### Band gap, effective electron mass and volume per atom of crystals that contain oxygen: calculated values

This table collects band gap, effective electron mass and volume per atom for 10 crystals that contain oxygen, all obtained from r2SCAN calculations in VASP.

```
crystal            band gap (eV)  electron mass (mₑ)  volume per atom (Å³)
SnO2 (Pa-3)                 1.57                 0.2                11.042
ZnCdSiO4 (Imma)             2.26                 0.3                10.793
Ag4WO4 (I4/mmm)             1.12                 0.3                14.196
CaMgGe4O10 (P1)             3.29                 0.3                10.974
ZrSnO4 (I4_1md)             2.99                 0.4                12.558
LuAlO3 (R3c)                6.05                 0.4                 9.986
NaSbO3 (Cmcm)               1.61                 0.4                11.403
WSnO5 (Pmn2_1)              1.14                 0.7                14.059
CaHfAl2O6 (I-42m)           3.61                 1.0                 9.697
ZrHf6SnO16 (Amm2)           4.65                 1.1                11.088
```

Crystals with a larger volume per atom mostly have a smaller band gap. Compare ZrSnO4 and SnO2. The volume per atom is 12.558 Å³ for ZrSnO4 and 11.042 Å³ for SnO2, and the band gap is 2.99 eV for ZrSnO4 and 1.57 eV for SnO2. The crystal with the larger volume per atom thus has the larger band gap, against the tendency. SnO2 and ZrHf6SnO16 have nearly the same volume per atom (11.042 Å³ and 11.088 Å³) but clearly different band gaps (1.57 eV and 4.65 eV).